## Table of distance to the site's neighbours, substitution energy and change in volume per atom: silicon-doped crystals

This memo covers 11 silicon-doped crystals. Their distance to the site's neighbours, substitution energy and change in volume per atom were calculated with VASP using PBE, and the results are tabulated below.

\begin{tabular}{lrrrrr}
\hline
crystal & crystal structure & defect & mean distance to neighbours (Å) & substitution energy (eV) & change in volume (\%) \\
\hline
Hf2Al3Cu & R-3m & Si-doped, cell of 24 atoms & 2.60 & -0.25 & -1.0 \\
Li4La2InTl & R-3m & Si-doped, cell of 32 atoms & 3.02 & -0.03 & -2.3 \\
ScAlGaN3 & P3m1 & Si-doped, cell of 36 atoms & 1.80 & 0.05 & -1.0 \\
Ga6AsN5 & P31m & Si-doped, cell of 36 atoms & 1.82 & 0.09 & -0.1 \\
NbAl6Mo & P4/mmm & Si-doped, cell of 32 atoms & 2.73 & 0.37 & -0.1 \\
Al4SbAsP2 & R3m & Si-doped, cell of 32 atoms & 2.43 & 0.37 & -2.0 \\
AlIr & P3m1 & Si-doped, −3\% biaxial strain in the (0001) plane, cell of 32 atoms & 2.65 & 0.59 & -0.2 \\
AlIn5Sb6 & Cm & Si-doped, cell of 24 atoms & 2.70 & 1.15 & -1.2 \\
Al2In3SbAs4 & R3m & Si-doped, cell of 30 atoms & 2.54 & 1.70 & 0.3 \\
Li3PO4 & Pmn2\_1 & Si-doped, cell of 32 atoms & 1.64 & 1.94 & 1.3 \\
AlCuS2 & I-42d & Si-doped, cell of 32 atoms & 2.33 & 2.90 & 0.4 \\
\hline
\end{tabular}

The data suggest that the substitution energy is generally higher for crystals with a larger change in volume per atom. Compare Si-doped Ga6AsN5 with Si-doped AlIn5Sb6: change in volume per atom -0.1 % against -1.2 %, substitution energy 0.09 eV against 1.15 eV. Here the larger change in volume per atom comes with a lower substitution energy, contrary to the tendency. Of the crystals listed, Si-doped AlCuS2 has the highest substitution energy (2.90 eV) and Si-doped Hf2Al3Cu the lowest (-0.25 eV).

The defects are neutral, and their energies are for atoms exchanged with the pure elements.